For 10 crystals of space group P4/mmm, the Debye temperature, minimum optical phonon frequency and shear modulus were calculated with PBEsol, using VASP 6.6.1. The results are collected in the following table. Unlike the other columns, the mean atomic mass was not calculated but taken from the chemical formula.

\begin{tabular}{lrrrr}
\hline
crystal & mean atomic mass (u) & elastic Debye temperature (K) & min. optical phonon at Γ (cm⁻¹) & shear modulus (GPa) \\
\hline
NiPt2Ru & 137 & 387 & 114.8 & 130 \\
NbRu & 97 & 328 & 138.0 & 61 \\
Ti2NiW & 85 & 343 & 149.5 & 61 \\
Cs2YAgCl6 & 68 & 180 & 19.8 & 10 \\
K2CuBr4 & 66 & 147 & 46.7 & 7 \\
SrCa & 64 & 160 & 109.0 & 7 \\
ZrMoC2 & 53 & 725 & 175.4 & 189 \\
KCu4S3 & 49 & 275 & 57.3 & 21 \\
CaZrSeO2 & 48 & 459 & -226.4 & 59 \\
YSc2AlN4 & 33 & 805 & -186.4 & 144 \\
\hline
\end{tabular}

- Of all the crystals listed, YSc2AlN4 had the highest Debye temperature and K2CuBr4 the lowest.
- In most cases, a crystal with a higher shear modulus than another also had a higher Debye temperature.
- This did not hold for NbRu and CaZrSeO2. The shear modulus of NbRu was higher (61 GPa against 59 GPa), while its Debye temperature was lower (328 K against 459 K).

Where the table gave a negative phonon frequency, the mode was imaginary in fact. Its presence meant that this form of the structure was not stable.